## Computed electron affinity and ionisation energy across films with (110) faces

We calculate electron affinity and ionisation energy for 10 films with (110) faces with PBE, using GPAW 26.7.0, and list them below. The crystal structures come from an earlier relaxation with PBEsol.

<table>
<tr><th>crystal</th><th>crystal structure</th><th>film</th><th>electron affinity (eV)</th><th>ionisation energy (eV)</th></tr>
<tr><td>TiSnS4(110)</td><td>Imma</td><td>5.0 Å</td><td>5.2</td><td>5.91</td></tr>
<tr><td>ZnO(110)</td><td>rock salt</td><td>6.0 Å</td><td>5.1</td><td>5.19</td></tr>
<tr><td>AlP(110)</td><td>zinc blende</td><td>5.8 Å</td><td>5.1</td><td>5.45</td></tr>
<tr><td>MgCdSe2(110)</td><td>Pmn2_1</td><td>7.6 Å</td><td>4.4</td><td>5.52</td></tr>
<tr><td>In2Se3(110)</td><td>Imm2</td><td>11.6 Å</td><td>4.4</td><td>5.65</td></tr>
<tr><td>TiPdSi(110)</td><td>half-Heusler</td><td>10.3 Å</td><td>4.0</td><td>4.14</td></tr>
<tr><td>GaBi(110)</td><td>zinc blende</td><td>9.0 Å</td><td>3.9</td><td>4.03</td></tr>
<tr><td>CdTe(110)</td><td>zinc blende</td><td>13.8 Å</td><td>3.9</td><td>5.22</td></tr>
<tr><td>TiC(110)</td><td>zinc blende</td><td>8.3 Å</td><td>3.3</td><td>3.40</td></tr>
<tr><td>CsI(110)</td><td>CsCl type</td><td>9.6 Å</td><td>1.5</td><td>4.88</td></tr>
</table>

Of all entries, CsI(110) shows the smallest electron affinity, 1.5 eV, and TiSnS4(110) the largest electron affinity, 5.2 eV. As a rule, where the ionisation energy is higher, the electron affinity is larger too. Not every pair follows the rule. The ionisation energy of MgCdSe2(110) is higher than that of ZnO(110), 5.52 eV against 5.19 eV, yet its electron affinity, 4.4 eV, is smaller than that of ZnO(110), 5.1 eV.